Here are 9 sheets that contain sulfur. We calculated their density of states near the Fermi level and work function with LDA, using PySCF 2.15.1. The structures weren't relaxed with the same method. That was done beforehand with PBE+D3(BJ).

\begin{tabular}{lrrr}
\hline
crystal & form & DOS within 0.2 eV of the Fermi level (states/eV per atom) & work function (eV) \\
\hline
HfNbS4 & 2 layers & 0.398 & 5.656 \\
TaWS4 & 2 layers & 0.390 & 6.001 \\
VS2 & 3 layers & 0.680 & 5.790 \\
MoSnS4 & single layer & 0.356 & 6.076 \\
NbS2 & 5 layers & 0.852 & 6.454 \\
Cr2SeS2 & turned 180°, S over Cr & 0.762 & 5.006 \\
TaS2 & turned 180°, S over a hollow & 0.706 & 6.105 \\
Nb2CS2 & single layer & 0.283 & 5.792 \\
ReMoS4 & 4 layers & 0.453 & 4.418 \\
\hline
\end{tabular}

Which crystal has the largest work function? That's NbS2, at 6.454 eV. The smallest belongs to ReMoS4, at 4.418 eV. Sort by the density of states near the Fermi level and look at the work function. It jumps around. No clear relation.